# Table of lattice thermal conductivity at 300 K, density and volume per atom for crystals that contain chlorine

Below are PET-MAD-S 1.6 values of lattice thermal conductivity at 300 K, density and volume per atom for 11 crystals that contain chlorine, all calculated with UPET.

| crystal | structure | lattice thermal conductivity at 300 K (W/(m K)) | density (g/cm³) | volume per atom (Å³) |
|---|---|---|---|---|
| Ba2AuClO2 | R-3m | 2.6 | 5.7 | 26.190 |
| SrCl2 | fluorite | 2.6 | 3.1 | 28.442 |
| Ba2AgClO2 | R-3m | 3.1 | 4.8 | 26.102 |
| BaCl2 | fluorite | 3.2 | 3.5 | 32.949 |
| Ca3AsCl3 | Pm-3m | 3.7 | 2.6 | 27.140 |
| LaBi2ClO4 | P4/mmm | 3.9 | 7.6 | 17.918 |
| Ca3PCl3 | Pm-3m | 4.3 | 2.3 | 26.264 |
| LuBi2ClO4 | P4/mmm | 5.2 | 8.8 | 16.376 |
| NaCl | rock salt | 5.3 | 2.2 | 21.983 |
| LaClO | P4/nmm | 5.9 | 5.4 | 19.547 |
| YBi2ClO4 | P4/mmm | 6.3 | 7.5 | 16.729 |

The mean lattice thermal conductivity at 300 K is 3.0 W/(m K) among the 3 crystals that contain barium and 4.7 W/(m K) among the rest. Across the table, a higher lattice thermal conductivity at 300 K generally occurs with a smaller volume per atom. Exceptions exist. One is BaCl2, whose lattice thermal conductivity at 300 K of 3.2 W/(m K) is higher than the 2.6 W/(m K) of Ba2AuClO2, while its volume per atom of 32.949 Å³ is larger than the 26.190 Å³ of Ba2AuClO2.